**Calculated lattice parameter b and band gap for crystals of space group Imm2 that contain germanium**

This table holds lattice parameter b and band gap of 6 crystals of space group Imm2 that contain germanium, each computed with revTPSS using VASP.

| crystal | b (Å) | band gap (eV) |
|---|---|---|
| Ti3VSi4Ge4 | 9.132 | 0.0 |
| VW3Si4Ge4 | 9.129 | 0.0 |
| VMo3Si4Ge4 | 9.126 | 0.0 |
| Zr2SiGeO8 | 6.565 | 2.3 |
| Hf2SiGeO8 | 6.539 | 2.4 |
| SiGeSn2O8 | 6.505 | 1.7 |

Ti3VSi4Ge4 has the largest lattice parameter b (9.132 Å), SiGeSn2O8 the smallest (6.505 Å). In most cases a larger lattice parameter b comes with a smaller band gap.

Zr2SiGeO8 and SiGeSn2O8 run against this: Zr2SiGeO8 has the larger lattice parameter b (6.565 Å against 6.505 Å), yet its band gap is larger, 2.3 eV against 1.7 eV. Of the entries, 3 contain vanadium. Their lattice parameter b averages 9.129 Å, that of the others 6.536 Å.